**Volume per atom, formation energy and net spin moment per atom of crystals that contain cobalt**

The volume per atom, formation energy and net spin moment per atom given here for 11 crystals that contain cobalt are results of PBE calculations run in VASP. The mean atomic mass column is derived from the formula, not from the calculations. A calculated result does not prove that a crystal can be made. Some of the crystals in this set exist only on paper.

| crystal | volume per atom (Å³) | mean atomic mass (u) | formation energy (eV/atom) | net moment per atom (μB) |
|---|---|---|---|---|
| InCo22C6 (F-43m) | 9.6 | 51.2 | 0.10 | 0.81 |
| V3FeCo2C (Fd-3m) | 11.0 | 48.4 | -0.26 | 0.20 |
| Y3Fe3Co10C2 (P6/mmm) | 12.8 | 58.2 | -0.14 | 0.84 |
| CoCu3Ag (Imm2) | 13.0 | 71.5 | 0.21 | 0.33 |
| CoRu3Si4 (Pm) | 13.2 | 59.3 | -0.54 | 0.07 |
| CdFeCo2 (P4/mmm) | 13.3 | 71.5 | 0.13 | 1.34 |
| Zn3CoPd (P4/mmm) | 13.5 | 72.3 | -0.21 | 0.00 |
| Zr4CoNi2P8 (P-4m2) | 15.2 | 52.6 | -0.98 | 0.07 |
| Ca2Co6As5 (I4/mmm) | 15.6 | 62.2 | -0.49 | 0.08 |
| Ba2Co6P5 (I4/mmm) | 16.2 | 60.2 | -0.79 | 0.02 |
| Ca3Zn2Co2P4 (P-3m1) | 18.4 | 44.8 | -0.72 | 0.00 |

The volume per atom ranges from 9.6 Å³ for InCo22C6 to 18.4 Å³ for Ca3Zn2Co2P4. The net spin moment per atom tends to fall as the volume per atom rises across the table. An exception appears when CdFeCo2 is compared with V3FeCo2C. With a volume per atom of 13.3 Å³ against 11.0 Å³, CdFeCo2 has the larger volume per atom, while its net spin moment per atom (1.34 μB) is larger than that of V3FeCo2C (0.20 μB).